**Calculated degree of spin polarisation near the Fermi level, density of states near the Fermi level and net spin moment per atom of crystals that contain ruthenium**

Ran 8 crystals that contain ruthenium in VASP 6.6.1 with r2SCAN+rVV10. The table lists the resulting degree of spin polarisation near the Fermi level, density of states near the Fermi level and net spin moment per atom. Note on geometry. Relaxed earlier with PBEsol, a different method. Mean atomic mass here is a formula value, not an output of the runs.

| crystal | structure | mean atomic mass (u) | degree of spin polarisation (%) | DOS within 0.2 eV of the Fermi level (states/eV per atom) | net moment per atom (μB) |
|---|---|---|---|---|---|
| GdRu2Si2 | I4/mmm | 83.11 | 10.1 | 0.5 | 1.443 |
| Co3Ni2IrRu2 | Pmmm | 86.07 | 12.2 | 0.9 | 1.107 |
| FeRu | Fd-3m | 78.46 | 14.7 | 1.0 | 1.162 |
| Ni2CuRu | R3m | 70.50 | 21.2 | 1.1 | 0.306 |
| CoRu | P3m1 | 80.00 | 22.1 | 1.2 | 1.089 |
| Co2Rh2Ru | I4/mmm | 84.95 | 30.9 | 1.0 | 0.905 |
| CoRuSiGe | Pmn2_1 | 65.18 | 49.3 | 0.5 | 0.193 |
| SrRu2PbO6 | I-42m | 59.30 | 72.8 | 0.3 | 0.397 |

Trend: higher degree of spin polarisation near the Fermi level, smaller net spin moment per atom. It holds for most rows, not all. Co2Rh2Ru is an exception with respect to Ni2CuRu. Its degree of spin polarisation near the Fermi level is higher (30.9 % against 21.2 %), but its net spin moment per atom is larger (0.905 μB against 0.306 μB). The net spin moment per atom of GdRu2Si2 is the largest here, 1.443 μB. That of CoRuSiGe is the smallest, 0.193 μB.